Each row gives the calculated Young's modulus, volume per atom, bulk modulus and density for one of 19 crystals of two elements. The calculations used PET-OMAD-S+D3(BJ), run in UPET.

```
crystal	structure	Young's modulus (GPa)	volume per atom (Å³)	bulk modulus (GPa)	density (g/cm³)
BeCl2	Ibam	18	20.732	13	2.13
BaCl2	CdI2 type	59	34.920	18	3.30
LiBr	zinc blende	16	23.155	23	3.11
LiBr	rock salt	54	18.677	31	3.86
MgCl2	CdI2 type	47	20.935	32	2.52
BeCl2	CdI2 type	41	16.578	34	2.67
BaCl2	fluorite	22	30.651	36	3.76
CaCl2	fluorite	42	23.352	45	2.63
CdS	zinc blende	43	24.034	65	4.99
GaAs	zinc blende	96	21.999	70	5.46
BAs	zinc blende	263	13.312	140	5.35
FeAs2	Pnnm	220	14.282	155	7.97
RuAs2	Pnnm	261	16.086	163	8.63
AlN	zinc blende	291	10.312	201	3.30
ScN	rock salt	409	10.836	205	4.52
Ge3C5	Cm	366	10.119	207	5.70
AlN	P6_3/mmc	309	9.600	218	3.54
GeO2	rutile	324	9.299	235	6.23
AlN	rock salt	547	8.104	266	4.20
```

Where the bulk modulus is higher, the Young's modulus is mostly higher too. An exception is BaCl2 (fluorite). With a higher bulk modulus than BaCl2 (CdI2 type) (36 GPa and 18 GPa), it has the lower Young's modulus (22 GPa and 59 GPa).

Of all entries, AlN (rock salt) has the highest bulk modulus, at 266 GPa. BeCl2 (Ibam) has the lowest, at 13 GPa. Crystals that contain nitrogen, 4 in number, show a mean bulk modulus of 222 GPa, while the others show 84 GPa.